### A table of product of resistivity and mean free path, mean nearest-neighbour distance and c-axis Drude plasma energy for crystals that contain scandium

Using the unnamed code with r2SCAN, I calculated the product of resistivity and mean free path, mean nearest-neighbour distance and c-axis Drude plasma energy of 7 crystals that contain scandium, and these are the values.

```json
[
  {"crystal": "Sc2GeTe", "structure": "R-3m", "resistivity × mean free path (×10⁻¹⁶ Ω m²)": 61.80, "mean nearest-neighbour distance (Å)": 2.8004, "c-axis Drude plasma energy (eV)": 2.05},
  {"crystal": "Sc2GeSe", "structure": "R-3m", "resistivity × mean free path (×10⁻¹⁶ Ω m²)": 47.34, "mean nearest-neighbour distance (Å)": 2.7296, "c-axis Drude plasma energy (eV)": 2.29},
  {"crystal": "Sc2C", "structure": "CdI2 type", "resistivity × mean free path (×10⁻¹⁶ Ω m²)": 18.91, "mean nearest-neighbour distance (Å)": 2.2788, "c-axis Drude plasma energy (eV)": 1.72},
  {"crystal": "Sc2BC2", "structure": "I4/mmm", "resistivity × mean free path (×10⁻¹⁶ Ω m²)": 15.66, "mean nearest-neighbour distance (Å)": 1.7772, "c-axis Drude plasma energy (eV)": 5.23},
  {"crystal": "Sc2GaC2", "structure": "I4/mmm", "resistivity × mean free path (×10⁻¹⁶ Ω m²)": 14.86, "mean nearest-neighbour distance (Å)": 2.0390, "c-axis Drude plasma energy (eV)": 4.03},
  {"crystal": "Sc2Co", "structure": "I4/mcm", "resistivity × mean free path (×10⁻¹⁶ Ω m²)": 12.91, "mean nearest-neighbour distance (Å)": 2.7013, "c-axis Drude plasma energy (eV)": 2.30},
  {"crystal": "ScTiN2", "structure": "R-3m", "resistivity × mean free path (×10⁻¹⁶ Ω m²)": 9.74, "mean nearest-neighbour distance (Å)": 2.1561, "c-axis Drude plasma energy (eV)": 5.60}
]
```

The largest mean nearest-neighbour distance I found is that of Sc2GeTe (2.8004 Å). The smallest mean nearest-neighbour distance is that of Sc2BC2 (1.7772 Å). As a tendency, the crystals whose c-axis Drude plasma energy is higher have a smaller mean nearest-neighbour distance. This does not hold for Sc2GeSe and Sc2C. With 2.29 eV against 1.72 eV, Sc2GeSe has the higher c-axis Drude plasma energy, yet its mean nearest-neighbour distance is larger: 2.7296 Å against 2.2788 Å.